**Calculated formation energy and density of crystals that contain antimony**

Below are formation energy and density for 11 crystals that contain antimony. These are calculated values, obtained with PBEsol in VASP. Unlike the other columns, the mean atomic mass follows directly from the formula.

| crystal | structure | mean atomic mass (u) | formation energy (eV/atom) | density (g/cm³) |
|---|---|---|---|---|
| TaV2SbO10 | P4 | 40 | -2.253 | 5.3 |
| CoSbO3 | P4mm | 46 | -1.058 | 7.0 |
| Al5Sb2As3 | Cm | 60 | -0.280 | 4.0 |
| Al3Sb2As | Cm | 67 | -0.194 | 4.1 |
| SbSe2F | P4_2/mmc | 75 | -0.127 | 3.9 |
| Sr2SbCl | P3m1 | 83 | -1.534 | 3.6 |
| In8SbAs4P3 | R3m | 90 | -0.160 | 5.3 |
| Ga3In3Sb3As2P | Pm | 92 | -0.135 | 5.5 |
| CuAgPdSb | F-43m | 100 | -0.063 | 10.1 |
| WSbAs3 | R-3c | 106 | 0.251 | 8.5 |
| GaIn3Sb4 | Pm-3m | 113 | 0.034 | 7.1 |

A higher formation energy tends to go with a higher mean atomic mass. This is a tendency, not a strict rule. Al5Sb2As3 and Sr2SbCl go against this tendency. Al5Sb2As3 has the higher formation energy of the two (-0.280 eV/atom against -1.534 eV/atom). Yet its mean atomic mass is lower: 60 u against 83 u. WSbAs3 has the highest formation energy in the table, at 0.251 eV/atom. TaV2SbO10 has the lowest, at -2.253 eV/atom. Splitting the table, the 5 crystals that contain arsenic average -0.104 eV/atom in formation energy. The others average -0.834 eV/atom.